The Young's modulus, volume per atom and bulk modulus shown here were obtained from SevenNet-0 calculations in SevenNet for 8 crystals of space group Pm.

```
crystal	Young's modulus (GPa)	volume per atom (Å³)	bulk modulus (GPa)
ZrSi2GeO8	313.20	9.656	238.2
Co3Ni4PtSi4	118.51	11.372	189.8
Co3RuSiGe	130.21	12.000	187.1
CoPdPt6Si8	91.08	14.887	161.2
Ni3PdGe4	77.64	14.385	133.1
Ni2Pt2SiGe3	61.43	14.903	128.9
Al3GaAs2P2	90.60	22.183	77.8
Ba2Ca2Li3MgZn4	18.87	26.377	21.3
```

The largest volume per atom in the table was found for Ba2Ca2Li3MgZn4, at 26.377 Å³, while the smallest volume per atom was that of ZrSi2GeO8, at 9.656 Å³. I found that a higher bulk modulus usually went together with a smaller volume per atom. An exception to this was CoPdPt6Si8: its bulk modulus (161.2 GPa) was higher than that of Ni3PdGe4 (133.1 GPa), but its volume per atom (14.887 Å³) was larger than that of Ni3PdGe4 (14.385 Å³). The mean volume per atom was 12.564 Å³ for the 5 crystals that contain silicon and 20.982 Å³ for the remaining ones.